### Density and volume per atom for a set of elemental crystals

This table covers 9 elemental crystals. The density and volume per atom shown for each were calculated with vdW-DF3-opt2, with Quantum ESPRESSO as the code.

| crystal | density (g/cm³) | volume per atom (Å³) |
|---|---|---|
| V (bcc) | 6.45 | 13.105 |
| P (Pm-3m) | 3.50 | 14.708 |
| Ti (hcp) | 4.70 | 16.918 |
| C (R-3m) | 2.30 | 8.655 |
| In (hcp) | 7.01 | 27.183 |
| P (P4_2/mnm) | 2.87 | 17.945 |
| As (R-3m) | 5.62 | 22.119 |
| Ta (bcc) | 16.85 | 17.827 |
| Cr (bcc) | 7.64 | 11.303 |

The density and the volume per atom appear unrelated in this table, at least in any clear way. The density of a crystal equals its mean atomic mass divided by its volume per atom, and a factor of 1.6605 converts u per Å³ into g/cm³. Of all the crystals listed, In has the largest volume per atom at 27.183 Å³, while C has the smallest at 8.655 Å³.